## Values of effective electron mass, mean nearest-neighbour distance and formation energy for a set of crystals of space group Cm

The following table contains the effective electron mass, mean nearest-neighbour distance and formation energy of 20 crystals of space group Cm. These values were obtained by calculation with PBE, run in VASP 6.6.1. The mean atomic mass is listed for reference. It was not computed. It is fixed by the formula.

| crystal | mean atomic mass (u) | electron mass (mₑ) | mean nearest-neighbour distance (Å) | formation energy (eV/atom) |
|---|---|---|---|---|
| Al5Ga3Sb8 | 82.38 | 0.03 | 2.69 | -0.1628 |
| Ga3As2P | 65.00 | 0.04 | 2.43 | -0.3556 |
| AlGaIn3N5 | 51.12 | 0.06 | 2.00 | -0.2646 |
| Al8GaInSb10 | 80.90 | 0.07 | 2.70 | -0.1549 |
| Al4Ga4As5PN2 | 51.28 | 0.09 | 2.16 | -0.4181 |
| YGaIn2N4 | 55.54 | 0.09 | 2.09 | -0.3743 |
| AlGa4P4N | 44.38 | 0.11 | 2.23 | -0.3715 |
| MgCd5S6 | 64.89 | 0.15 | 2.52 | -0.7648 |
| Zn3Al2GaTl3O12 | 53.57 | 0.18 | 1.99 | -1.5484 |
| Zn2Ga3InO8 | 41.62 | 0.18 | 1.99 | -1.6556 |
| Zn3Ga2GeO8 | 38.30 | 0.19 | 1.95 | -1.5620 |
| Al2Ga2P3N | 37.54 | 0.20 | 2.13 | -0.5209 |
| MgSn2Pb2Te2Se3 | 116.82 | 0.24 | 2.92 | -0.5257 |
| Al6Ga2SbP7 | 39.99 | 0.26 | 2.40 | -0.4838 |
| Y2Sc3GaN6 | 38.87 | 0.27 | 2.23 | -1.4542 |
| BaSr3I4O2 | 93.98 | 0.31 | 2.82 | -2.2399 |
| Si3Pb2C5 | 55.87 | 0.32 | 1.97 | 0.5496 |
| LuTa2BiSe8 | 114.80 | 0.37 | 2.56 | -0.6654 |
| InTlBi2F8 | 74.10 | 0.86 | 2.30 | -2.1881 |
| Sc2ZrSiO7 | 29.20 | 2.17 | 1.84 | -3.2697 |

The mean atomic mass and the mean nearest-neighbour distance tend to rise together in this table. A crystal with a higher mean atomic mass will most often have a larger mean nearest-neighbour distance. A few may break the pattern. Not every pair follows the trend. For Si3Pb2C5 the mean atomic mass is 55.87 u and the mean nearest-neighbour distance is 1.97 Å. For Y2Sc3GaN6 they are 38.87 u and 2.23 Å. So Si3Pb2C5 has the higher mean atomic mass, but its mean nearest-neighbour distance is smaller.